The following table reports calculated refractive index, minimum optical phonon frequency and extinction coefficient at 589 nm for 7 crystals that contain tin. The calculations were made with PBEsol, and VASP was used throughout.

```
crystal           structure  long-wavelength refractive index  min. optical phonon at Γ (cm⁻¹)  extinction coefficient at 589 nm
SiSn6O8               F-43m                              2.40                              −53                              0.24
ScTaSn2O6             Fm-3m                              2.80                             −184                              0.23
SnPbO3     cubic perovskite                              2.50                             −114                              0.00
GeSnO3     cubic perovskite                              2.72                             −240                              0.00
SrSnO3                 Imma                              2.10                               78                              0.00
SrSnO3               I4/mcm                              2.10                              −85                              0.01
TiSnO3                 P4mm                              2.66                               72                              0.06
```

The values of the extinction coefficient at 589 nm and those of the refractive index vary independently of one another, as far as this table shows.

The table lists phonon frequencies, with imaginary frequencies entered as negative numbers. Any such entry signifies that the structure is not stable as it stands.